This table gives calculated transverse speed of sound, Poisson's ratio, longitudinal speed of sound and minimum optical phonon frequency for 14 crystals of space group Cmm2. All values come from PET-OMAD-S calculations that we run in UPET.

| crystal | transverse speed of sound (km/s) | Poisson's ratio | longitudinal speed of sound (km/s) | min. optical phonon at Γ (cm⁻¹) |
|---|---|---|---|---|
| Sc3Al3Ga2P8 | 2.079 | 0.42 | 5.68 | 42 |
| Sc3Al3Ga2As8 | 1.776 | 0.41 | 4.46 | 32 |
| TaNbMo2 | 2.290 | 0.36 | 4.95 | 88 |
| TaW2Mo | 2.363 | 0.34 | 4.77 | 88 |
| Sc3Al3Ga2N8 | 4.077 | 0.33 | 8.01 | 135 |
| TaNb2WO8 | 3.533 | 0.32 | 6.89 | 99 |
| TaNbW2O8 | 3.502 | 0.31 | 6.66 | 127 |
| Si5Sn2Pb | 2.373 | 0.31 | 4.50 | 43 |
| Al2In2SbP3 | 2.694 | 0.30 | 5.02 | 49 |
| Si5GeSn2 | 2.923 | 0.29 | 5.36 | 55 |
| AlGa3Bi2As2 | 1.998 | 0.29 | 3.66 | 40 |
| Hf2WMoSi8 | 3.430 | 0.25 | 5.97 | 87 |
| Nb2WMoSi8 | 4.389 | 0.21 | 7.21 | 121 |
| V2WMoSi8 | 4.804 | 0.19 | 7.77 | 133 |

The minimum optical phonon frequency ranges from 32 cm⁻¹ for Sc3Al3Ga2As8 up to 135 cm⁻¹ for Sc3Al3Ga2N8. The minimum optical phonon frequency and the transverse speed of sound mostly rise together: a higher minimum optical phonon frequency usually comes with a higher transverse speed of sound. The trend breaks for TaNbMo2 and Al2In2SbP3. Although the minimum optical phonon frequency of TaNbMo2 is higher (88 cm⁻¹, compared with 49 cm⁻¹ for Al2In2SbP3), the transverse speed of sound of TaNbMo2 is lower (2.290 km/s, compared with 2.694 km/s). Here only one element changes, each time to the one below it in the same group, and the minimum optical phonon frequency drops every time (Sc3Al3Ga2N8 135 cm⁻¹, Sc3Al3Ga2P8 42 cm⁻¹, Sc3Al3Ga2As8 32 cm⁻¹). The calculations leave open whether each crystal can be made. Some of them are known only on paper.